Computed density of states near the Fermi level, mean nearest-neighbour distance and work function for films that contain ruthenium

The table below lists the density of states near the Fermi level, mean nearest-neighbour distance and work function of 10 films that contain ruthenium, calculated with PBEsol in Quantum ESPRESSO 7.5.

| crystal | crystal structure | film | DOS within 0.2 eV of the Fermi level (states/eV per atom) | mean nearest-neighbour distance (Å) | work function (eV) |
|---|---|---|---|---|---|
| YRu2Si2(100) | I4/mmm | 6.2 Å | 0.668 | 2.49 | 4.447 |
| ZrRuAs(10-10) | P-62m | 11.3 Å | 0.729 | 2.57 | 3.714 |
| Ru2Si(001) | Pnma | 11.1 Å | 0.837 | 2.41 | 4.697 |
| NiPd2RuGe2(001) | P-4m2 | 12.8 Å | 0.892 | 2.47 | 4.779 |
| SrRuO3(100) | Pnma | 11.0 Å | 0.959 | 2.04 | 4.559 |
| Mn2RuGe(100) | Ama2 | 6.1 Å | 1.019 | 2.49 | 4.708 |
| RhRu2(001) | C2/m | 12.3 Å | 1.147 | 2.60 | 5.068 |
| IrRu3(100) | Imm2 | 8.1 Å | 1.487 | 2.57 | 4.672 |
| Rh3Ru2(0001) | – | 11 Å, Ru at the surface | 1.520 | 2.61 | 5.413 |
| NiPtRu2(110) | Pmmm | 4.3 Å | 1.559 | 2.51 | 5.388 |

Among these crystals, the work function is largest for Rh3Ru2(0001) (5.413 eV) and smallest for ZrRuAs(10-10) (3.714 eV). In most cases, a larger work function is accompanied by a higher density of states near the Fermi level. NiPd2RuGe2(001) departs from this tendency: its work function is larger than that of IrRu3(100) (4.779 eV against 4.672 eV), yet its density of states near the Fermi level is lower (0.892 states/eV per atom against 1.487 states/eV per atom). Although the work function of Mn2RuGe(100) (4.708 eV) is close to that of IrRu3(100) (4.672 eV), the two differ markedly in density of states near the Fermi level, with 1.019 states/eV per atom and 1.487 states/eV per atom.